# Values of substitution energy and maximum atomic spin moment calculated for chlorine-doped crystals

For 7 chlorine-doped crystals, the substitution energy and maximum atomic spin moment were calculated with PBEsol. The calculations were performed with VASP, and the results are collected in the table.

<table>
<tr><th>crystal</th><th>crystal structure</th><th>defect</th><th>substitution energy (eV)</th><th>max. spin moment of an atom (μB)</th></tr>
<tr><td>ZnAg2GeSe4</td><td>I-4</td><td>Cl-doped, cell of 32 atoms</td><td>0.1</td><td>0.17</td></tr>
<tr><td>ZrTiO4</td><td>Pmc2_1</td><td>Cl-doped, cell of 24 atoms</td><td>3.3</td><td>0.31</td></tr>
<tr><td>NbVIr2O8</td><td>Pmmm</td><td>Cl-doped, cell of 24 atoms</td><td>3.7</td><td>0.83</td></tr>
<tr><td>Mn3SnC</td><td>Pm-3m</td><td>Cl-doped, cell of 35 atoms</td><td>3.3</td><td>1.09</td></tr>
<tr><td>Ni3TeO6</td><td>R3</td><td>Cl-doped, cell of 40 atoms</td><td>2.5</td><td>1.56</td></tr>
<tr><td>Ti3CrN4</td><td>P4/mmm</td><td>Cl-doped, cell of 32 atoms</td><td>3.9</td><td>2.22</td></tr>
<tr><td>Mn6Ni16P7</td><td>Fm-3m</td><td>Cl-doped, cell of 29 atoms</td><td>4.0</td><td>3.42</td></tr>
</table>

Where the substitution energy is higher, the maximum atomic spin moment is mostly larger too. One deviation from the trend is found when Cl-doped NbVIr2O8 is compared with Cl-doped Ni3TeO6: with a higher substitution energy (3.7 eV against 2.5 eV), Cl-doped NbVIr2O8 nevertheless has a maximum atomic spin moment that is smaller (0.83 μB against 1.56 μB). With 4.0 eV, Cl-doped Mn6Ni16P7 has the highest substitution energy of all crystals in the table, whereas the substitution energy of Cl-doped ZnAg2GeSe4 is lowest, at 0.1 eV. The defects are neutral, and their energies refer to atoms exchanged with the pure elements.